### Table of band gap, formation energy and shear modulus for crystals that contain sodium

The table lists band gap, formation energy and shear modulus for 9 crystals that contain sodium, calculated with PBE in SIESTA 5.4.2.

| crystal | band gap (eV) | formation energy (eV/atom) | shear modulus (GPa) |
|---|---|---|---|
| NaLiNb2O4 (P-3m1) | 1.5 | −2.3691 | 96.8 |
| NaPt2 (cubic Laves) | 0.0 | −0.3507 | 67.9 |
| NaLuO2 (I4_1/amd) | 3.8 | −2.8235 | 56.5 |
| Na4H3F (Pm-3m) | 3.8 | −0.9045 | 21.6 |
| NaSnP (P6_3mc) | 0.5 | −0.3229 | 17.3 |
| NaHgP (P4/nmm) | 0.0 | −0.2450 | 14.6 |
| Na4PtRuSb4 (C2/m) | 0.0 | −0.2314 | 13.6 |
| NaGaCd2 (F-43m) | 0.0 | −0.0855 | 9.4 |
| NaZn2CuH6 (Fm-3m) | 0.0 | 0.2769 | 6.8 |

The shear modulus ranges from 6.8 GPa for NaZn2CuH6 to 96.8 GPa for NaLiNb2O4. A higher formation energy generally goes with a lower shear modulus here, though not in every case. An exception: NaLiNb2O4 has a higher formation energy than NaLuO2 (−2.3691 eV/atom against −2.8235 eV/atom), yet its shear modulus is higher (96.8 GPa against 56.5 GPa).